Calculations with PBE+D3 in SIESTA gave the density, formation energy and volume per atom shown here. The table contains 19 crystals that contain mercury.

| crystal | density (g/cm³) | formation energy (eV/atom) | volume per atom (Å³) |
|---|---|---|---|
| Zn2HgS3 (P6_3mc) | 5.605 | −0.784 | 21.11 |
| Hg7Se2S5 (I-4m2) | 7.470 | −0.308 | 27.35 |
| ZnHg4Se5 (I-4m2) | 7.306 | −0.296 | 28.70 |
| ZnHg4Te5 (I-4m2) | 7.209 | −0.126 | 34.68 |
| HgCdSe2 (P3m1) | 6.854 | −0.431 | 28.53 |
| Hg6PbSe7 (R3m) | 7.383 | −0.292 | 31.54 |
| MgCdHgTe3 (C222) | 5.868 | −0.435 | 33.96 |
| ZnHg2Te3 (Imm2) | 7.085 | −0.207 | 33.18 |
| Cd3HgTeS3 (Cm) | 5.729 | −0.540 | 27.59 |
| Hg6PbTe7 (R3m) | 7.269 | −0.148 | 37.59 |
| Cd2HgS3 (P6_3mc) | 5.794 | −0.709 | 24.91 |
| Mg2CdHg3Te6 (C2) | 6.235 | −0.411 | 33.92 |
| ZnHg4S5 (I-4m2) | 6.871 | −0.369 | 24.84 |
| MgHgBr4 (P-4m2) | 4.588 | −1.173 | 32.85 |
| MgHgS2 (R3m) | 4.921 | −0.946 | 24.38 |
| MgHgCl4 (P-4m2) | 3.749 | −1.322 | 27.07 |
| HgZnTe2 (P3m1) | 6.707 | −0.214 | 32.26 |
| Cd4Hg3Te6Se (Cm) | 6.580 | −0.294 | 34.17 |
| Zn3HgTeS3 (Cm) | 5.525 | −0.553 | 23.31 |

The formation energy mostly rises with the volume per atom. Crystals with a larger volume per atom usually show a higher formation energy. MgHgBr4 and ZnHg4S5 form an exception. The volume per atom of MgHgBr4 is 32.85 Å³, against 24.84 Å³ for ZnHg4S5. The formation energy of MgHgBr4 is −1.173 eV/atom, which is lower than the −0.369 eV/atom of ZnHg4S5. Consider the series ZnHg4S5 24.84 Å³, ZnHg4Se5 28.70 Å³, ZnHg4Te5 34.68 Å³. One element moves down its group, and the volume per atom rises at every step.

Some crystals in this list exist only on paper. The calculations do not show whether they can be made.